# A computational survey of formation energy, volume per atom and density in crystals of four elements

This table collects LDA results for the formation energy, volume per atom and density of 15 crystals of four elements. I performed the calculations with Quantum ESPRESSO. The mean atomic mass in the table is not a result of the calculations but follows directly from each formula.

\begin{tabular}{lrrrr}
\hline
crystal & formation energy (eV/atom) & mean atomic mass (u) & volume per atom (Å³) & density (g/cm³) \\
\hline
Sc2TiSiO7 (Cm) & -3.60 & 25 & 11.8 & 3.540 \\
TiCrCN (P4/mmm) & -0.85 & 31 & 8.8 & 5.946 \\
TaNbV2O8 (Pm) & -2.91 & 42 & 10.5 & 6.633 \\
Mg4CdHgO6 (P2/m) & -2.26 & 42 & 10.4 & 6.733 \\
AlGaIn2O6 (Cm) & -2.24 & 42 & 10.9 & 6.455 \\
InGaZnO4 (R3m) & -1.96 & 45 & 11.3 & 6.596 \\
K3TaSb2O9 (P-3m1) & -2.27 & 46 & 12.2 & 6.237 \\
Mg2Cu2AsP (P-6m2) & -0.35 & 47 & 15.5 & 5.013 \\
Zn2GeSe2S2 (Fmm2) & -0.57 & 61 & 21.3 & 4.739 \\
Ba2ZrHfO6 (Fm-3m) & -3.72 & 64 & 14.2 & 7.490 \\
Fe2Co2NiPd (Cm) & 0.05 & 66 & 11.1 & 9.838 \\
Zr6FeTeS (P-6) & -0.78 & 85 & 18.6 & 7.557 \\
ZnHgSeS (P3m1) & -0.46 & 94 & 23.0 & 6.799 \\
InCd2AgSe4 (I-42m) & -0.44 & 95 & 26.7 & 5.935 \\
AlInAg2Te4 (I-4) & -0.23 & 108 & 30.6 & 5.896 \\
\hline
\end{tabular}

Of all entries, AlInAg2Te4 has the largest volume per atom (30.6 Å³) and TiCrCN the smallest (8.8 Å³). I observe a tendency for the volume per atom to increase along with the mean atomic mass, with some exceptions. An exception: TaNbV2O8 has a higher mean atomic mass than Sc2TiSiO7 (42 u against 25 u), yet its volume per atom of 10.5 Å³ is smaller than the 11.8 Å³ of Sc2TiSiO7. Likewise, the mean atomic mass of Fe2Co2NiPd (66 u) is higher than that of K3TaSb2O9 (46 u), while the volume per atom of Fe2Co2NiPd (11.1 Å³) is smaller than that of K3TaSb2O9 (12.2 Å³). I find a mean volume per atom of 23.7 Å³ for the 3 crystals that contain selenium, and of 13.8 Å³ for all others.

Whether all of these crystals can actually be made is not addressed by the calculations, and some of them exist only on paper.